**Crystals of two elements: density of states near the Fermi level, longitudinal speed of sound and Poisson's ratio**

This table holds calculated density of states near the Fermi level, longitudinal speed of sound and Poisson's ratio for 11 crystals of two elements. The method is r2SCAN, and the program is VASP.

```
crystal     structure  DOS within 0.2 eV of the Fermi level (states/eV per atom)  longitudinal speed of sound (km/s)  Poisson's ratio
KB6             Pm-3m                                                       0.20                               11.20             0.18
CoSi             C2/m                                                       0.38                                7.56             0.29
TaSi             Cmmm                                                       0.39                                5.37             0.28
Al2Ru    antifluorite                                                       0.39                                6.13             0.35
Nb4W5           P-3m1                                                       0.55                                5.12             0.34
Al2Co    antifluorite                                                       0.60                                6.88             0.31
HfIr3      Cu3Au type                                                       0.64                                5.09             0.27
CaPt2     cubic Laves                                                       0.65                                4.28             0.31
TaPd             R-3m                                                       0.85                                4.49             0.36
AuPd3      Cu3Au type                                                       1.17                                4.20             0.38
PdPt3      Cu3Au type                                                       1.73                                4.20             0.39
```

Crystals with a higher density of states near the Fermi level mostly have a lower longitudinal speed of sound. Al2Co and TaSi go against this. Al2Co has the higher density of states near the Fermi level, 0.60 states/eV per atom to 0.39 states/eV per atom, while its longitudinal speed of sound of 6.88 km/s is higher than the 5.37 km/s of TaSi.